### Minimum optical phonon frequency and elastic constant C44 for a set of crystals of space group P6_3/mmc

For this report I calculated the minimum optical phonon frequency and elastic constant C44 of 10 crystals of space group P6_3/mmc, using MACE-MPA-0 in MACE, and the results are gathered in the table below.

```
crystal,min. optical phonon at Γ (cm⁻¹),C44 (GPa)
TiCrN2,112,83.38
Ti2InGe,63,72.54
LiAgO,49,8.71
W2GeC,47,87.17
Nb4Al3C6,41,143.77
Li2GeC,35,18.75
Ta3VC2,26,62.88
GdCdHg,26,26.39
HfTa3C2,19,34.83
YAlOs3Si,-54,78.24
```

Nb4Al3C6 comes out with the highest elastic constant C44 in the table, 143.77 GPa, whilst LiAgO has the lowest elastic constant C44, 8.71 GPa. I could not find a clear connection between the elastic constant C44 and the minimum optical phonon frequency in these results. It should be pointed out that the negative frequencies in the table are imaginary frequencies written with a minus sign. Their presence means the structure is not stable as it stands.